Change in volume per atom and maximum gap near the Fermi level calculated for point defects in crystals that contain indium

The following table contains change in volume per atom and maximum gap near the Fermi level for 14 point defects in crystals that contain indium. The values were calculated with Quantum ESPRESSO 7.5 at the PBEsol level.

```
crystal,crystal structure,defect,change in volume (%),max. gap near the Fermi level (eV)
ScInN2,R-3m,"14.3% Zr, +1.2% biaxial strain in the (0001) plane",0.828,1.9
InAlN2,P3m1,6.25% S,3.580,0.5
Sc2AlInN4,I4/mmm,"O-doped, cell of 32 atoms",0.008,0.7
Sc2Al2InN5,C2/m,"S-doped, cell of 30 atoms",4.102,1.7
Al2Ga2InN5,Cm,20% C,2.756,0.8
In2Ge2O7,C2/m,"Cl-doped, cell of 33 atoms",2.590,1.8
Sc4InN5,I4/m,"Sn-doped, cell of 40 atoms",-0.321,0.8
Ga2InN3,P6_3mc,"Mg-doped, cell of 36 atoms",0.534,0.8
AlInS3,R32,"Ge-doped, cell of 30 atoms",1.259,0.6
Sc2Al2In3N7,R3m,4.76% O,0.323,1.6
Sc3In2N5,C2/m,20% C,2.228,0.8
Y3Sc3InN7,R3m,"Pb-doped, cell of 42 atoms",1.575,0.6
Al3InO6,R3,"Zn-doped, cell of 40 atoms",1.577,3.5
Ga2InAsP2,P3m1,"S-doped, cell of 24 atoms",1.151,0.3
```

Of all entries, the maximum gap near the Fermi level is largest for Zn-doped Al3InO6 (3.5 eV) and smallest for S-doped Ga2InAsP2 (0.3 eV). For these crystals, the change in volume per atom cannot be judged from the maximum gap near the Fermi level, as no clear trend is seen.